## Computed density and lattice parameter a for a set of crystals with the cubic perovskite structure

We begin with a table of 9 crystals with the cubic perovskite structure and their density and lattice parameter a. The values come from calculations with PBEsol+D3, carried out in GPAW. The column with the mean atomic mass is not calculated. Its values follow from the formula of each crystal.

```
crystal  density (g/cm³)  mean atomic mass (u)  a (Å)
SrFeO3               5.9                  38.3  3.780
BaTaO3               9.1                  73.3  4.065
HfPbO3              10.4                  86.7  4.112
KAlO3                3.5                  22.8  3.800
BaPbO3               8.4                  78.5  4.263
PbZrO3               8.2                  69.3  4.124
CsPbBr3              4.9                 116.0  5.803
CsSnI3               4.7                 126.5  6.073
SrNbO3               5.9                  45.7  4.001
```

Knowing the mean atomic mass of a crystal here tells us little about its density. Among the crystals, 4 contain lead. Their mean density is 8.0 g/cm³, against 5.8 g/cm³ for the other crystals.